For 7 crystals that contain hafnium, we calculated the formation energy, Fermi velocity, density and volume per atom. The calculations used PBEsol and were carried out in Quantum ESPRESSO 7.5.

| crystal | structure | formation energy (eV/atom) | mean Fermi velocity (×10⁵ m/s) | density (g/cm³) | volume per atom (Å³) |
|---|---|---|---|---|---|
| HfNb | R-3m | 0.2289 | 4.94 | 11.45 | 19.676 |
| HfTa3 | Cmmm | 0.0908 | 3.78 | 16.23 | 18.456 |
| HfNb | P2_1/m | 0.0619 | 2.98 | 11.59 | 19.438 |
| Hf3Zn | Pmm2 | 0.0195 | 2.17 | 12.67 | 19.695 |
| ZrHfB2 | P4/mmm | −0.4116 | 6.57 | 8.60 | 14.062 |
| Hf2SiGe | Pmmm | −0.5294 | 4.57 | 10.75 | 17.680 |
| HfTaC2 | P4/mmm | −0.8772 | 8.04 | 13.82 | 11.517 |

The volume per atom is largest for Hf3Zn (19.695 Å³) and smallest for HfTaC2 (11.517 Å³). In most cases, the crystals with the higher Fermi velocity show the smaller volume per atom. HfNb (R-3m) and HfTa3 break the pattern. The Fermi velocity of HfNb (R-3m), 4.94 ×10⁵ m/s, is higher than the 3.78 ×10⁵ m/s of HfTa3. Even so, its volume per atom is larger: 19.676 Å³ against 18.456 Å³.